### Log entry: volume per atom and density of crystals of three elements

The table below lists volume per atom and density for 12 crystals of three elements, all calculated with PBE in the unnamed code.

```
crystal    structure  volume per atom (Å³)  density (g/cm³)
ZnGeP2           R3m                 20.71             4.01
GeSn2Pb        P-4m2                 35.01             6.13
Ga3InO6          R-3                 10.82             6.44
YGa3N4            Pm                 13.30             5.53
Al5Cu3Pt2     P4/mmm                 14.02             8.48
HfSi3O8         P2/m                  9.18             5.89
MgZn2O3       P2_1/m                  9.98             5.63
CoPdSi2       P2_1/m                 13.36             6.88
MoSi3C4           Cm                 11.21             4.23
Ge2Se6C         C222                 31.02             3.75
ZrHf2C3         Immm                 12.74            10.52
Al7In2Ni6         R3                 14.82             5.76
```

The volume per atom runs from 9.18 Å³ for HfSi3O8 up to 35.01 Å³ for GeSn2Pb. Sorting by volume per atom leaves the density column without any clear trend. For reference: density equals mean atomic mass over volume per atom. Taking u and Å³ and multiplying by 1.6605 gives the result in g/cm³. Mean volume per atom: 28.91 Å³ for the 3 crystals that contain germanium, 12.16 Å³ for all others.